## Density and volume per atom in crystals of space group Cmmm

Calculated with EAM in LAMMPS 22 Jul 2025: density and volume per atom of 12 crystals of space group Cmmm. The formula alone gives the mean atomic mass. It is not an output of the calculations.

| crystal | density (g/cm³) | mean atomic mass (u) | volume per atom (Å³) |
|---|---|---|---|
| Fe7Co | 8.010 | 56.2 | 11.657 |
| CuPt3 | 19.337 | 162.2 | 13.929 |
| WMo2 | 13.156 | 125.2 | 15.808 |
| Fe5Ni | 8.127 | 56.3 | 11.507 |
| CuPd3 | 11.234 | 95.7 | 14.146 |
| TiTaMo4 | 10.483 | 102.1 | 16.174 |
| W3Mo | 16.965 | 161.9 | 15.844 |
| TiPt2 | 15.477 | 146.0 | 15.665 |
| TaWMo | 15.520 | 153.6 | 16.432 |
| FeCo5Pt6 | 16.361 | 126.7 | 12.864 |
| Ni5Pd2Pt | 11.789 | 87.7 | 12.350 |
| Co2NiPt | 13.121 | 92.9 | 11.758 |

16.432 Å³ for TaWMo is the largest volume per atom listed. The smallest is 11.507 Å³, for Fe5Ni. As a rule, where the volume per atom is larger, the mean atomic mass is higher too. The tendency does not always hold. For TiTaMo4, the volume per atom is larger than for CuPt3 (16.174 Å³ against 13.929 Å³), and still its mean atomic mass is lower (102.1 u against 162.2 u).